This table contains calculated values of the volume per atom, minimum direct gap and formation energy for 7 crystals that contain tungsten. The calculations were made with optB88-vdW in CP2K.

```
crystal          volume per atom (Å³)  minimum direct gap (eV)  formation energy (eV/atom)
WMo3S8 (Imm2)                    18.5                      1.5                     -1.0712
WSeS (R3m)                       19.8                      1.7                     -0.7809
WMo3Se8 (Imm2)                   21.5                      1.2                     -0.6252
W2Mo2TeSe7 (Pm)                  22.3                      1.1                     -0.5276
WTeS (R3m)                       22.3                      1.4                     -0.4705
W2TeSe3 (Imm2)                   23.0                      0.9                     -0.3782
WMo3Te8 (Imm2)                   27.2                      0.9                     -0.1407
```

Where the volume per atom is larger, the formation energy is usually higher too. WMo3Te8 has the largest volume per atom of the table, 27.2 Å³, and WMo3S8 the smallest, 18.5 Å³.